Below are 11 manganese-doped crystals. Their gap between filled and empty levels and change in volume per atom were computed at the PBE level with the unnamed plane-wave code.

```
crystal    crystal structure                                                             defect  gap between filled and empty levels (eV)  change in volume (%)
ScBiO3                   R3c                                         Mn-doped, cell of 30 atoms                                      1.04                  -1.3
RuP2                    Pnnm                                         Mn-doped, cell of 24 atoms                                      0.00                  -1.1
MgCdS2                  P3m1                                         Mn-doped, cell of 36 atoms                                      1.50                  -1.0
Cr4AlCuS8              F-43m                                         Mn-doped, cell of 28 atoms                                      0.00                  -1.0
RuS2                    Pnnm                                         Mn-doped, cell of 24 atoms                                      0.11                  -0.9
Sc3InN4                 Pmm2  Mn-doped, +2% biaxial strain in the (001) plane, cell of 32 atoms                                      0.60                  -0.7
YGa2N3                  P3m1                                         Mn-doped, cell of 24 atoms                                      0.00                  -0.1
NbFeO4                 I-4m2                                         Mn-doped, cell of 48 atoms                                      0.17                   0.0
MgZn3O4                   Cm                                         Mn-doped, cell of 32 atoms                                      0.00                   0.6
ZnSb2O4             P4_2/mbc                                         Mn-doped, cell of 28 atoms                                      0.54                   0.9
LiSiNO                Pca2_1                                         Mn-doped, cell of 32 atoms                                      0.85                   1.2
```

Sorting by the change in volume per atom does not put the gap between filled and empty levels in any clear order. The two quantities appear unrelated here.